For 14 point defects in crystals that contain gallium, the distance to the site's neighbours and change in volume per atom below were calculated with MACE-MPA-0 in MACE.

\begin{tabular}{lrrrr}
\hline
crystal & crystal structure & defect & mean distance to neighbours (Å) & change in volume (\%) \\
\hline
AlGaPN & Pmm2 & 25\% O & 2.25 & -3.9 \\
ThGa2 & P6/mmm & Ta-doped, cell of 24 atoms & 3.15 & -3.3 \\
Al4GaSb2As3 & R3m & Si-doped, cell of 30 atoms & 2.43 & -1.5 \\
AlGa5As6 & Pm & Si-doped, cell of 24 atoms & 2.43 & -1.2 \\
GaAs & I-4m2 & 6.25\% Si, −2\% biaxial strain in the (001) plane & 2.41 & -0.7 \\
Ga2Mo2C & P6\_3/mmc & Si-doped, cell of 40 atoms & 2.82 & -0.4 \\
AlGaIn2P4 & P-4m2 & 25\% Sn & 2.57 & 0.0 \\
Ga2AsP & Cm & 12.5\% S & 2.49 & 0.1 \\
GaInO3 & R32 & Sn-doped, cell of 40 atoms & 2.12 & 0.1 \\
AlGaO3 & R3c & Zn-doped, cell of 40 atoms & 2.11 & 0.8 \\
Ti4AlGaC2 & P-6m2 & B-doped, cell of 32 atoms & 2.17 & 0.9 \\
GaIn2AsP2 & Imm2 & Cd-doped, cell of 30 atoms & 2.63 & 1.3 \\
Al2GaP3 & P3m1 & Sn-doped, cell of 24 atoms & 2.53 & 1.7 \\
GaInSb2 & P-4m2 & 25\% Sn & 2.87 & 3.0 \\
\hline
\end{tabular}

The largest distance to the site's neighbours belongs to Ta-doped ThGa2, the smallest to Zn-doped AlGaO3. Knowing the change in volume per atom of a crystal in this table says little about its distance to the site's neighbours. The 7 crystals that contain aluminium have a mean distance to the site's neighbours of 2.36 Å, the others one of 2.64 Å.